The values in the table below are the shear modulus, longitudinal speed of sound, Debye temperature and lattice parameter a of 9 crystals of space group R32 that contain nitrogen, calculated with PBEsol using VASP.

| crystal | shear modulus (GPa) | longitudinal speed of sound (km/s) | elastic Debye temperature (K) | a (Å) |
|---|---|---|---|---|
| TaNb2N3 | 237 | 7.90 | 707.8 | 5.0770 |
| Ta2NbN3 | 246 | 7.28 | 653.7 | 5.0728 |
| TaMo2N3 | 205 | 7.55 | 651.0 | 4.9874 |
| Sc5AlN6 | 72 | 8.59 | 635.1 | 6.2820 |
| Ta2MoN3 | 216 | 7.02 | 611.2 | 5.0362 |
| TaW2N3 | 209 | 6.49 | 552.2 | 4.9823 |
| Ta3C2N | 194 | 6.35 | 542.5 | 5.1827 |
| W3P2N | 98 | 5.57 | 386.0 | 5.4226 |
| W3PN2 | 53 | 4.89 | 284.4 | 5.2187 |

The longitudinal speed of sound and the Debye temperature broadly go together here, so that a higher longitudinal speed of sound usually comes with a higher Debye temperature. Sc5AlN6 and Ta2NbN3 go against the trend. With a longitudinal speed of sound of 8.59 km/s, Sc5AlN6 lies above Ta2NbN3 at 7.28 km/s, while its Debye temperature is lower, at 635.1 K against 653.7 K. Among the crystals that contain tungsten, of which there are 3, the mean longitudinal speed of sound comes to 5.65 km/s. The other crystals have a mean of 7.45 km/s. No crystal in the table has a longitudinal speed of sound above that of Sc5AlN6, which is 8.59 km/s, or below that of W3PN2, which is 4.89 km/s.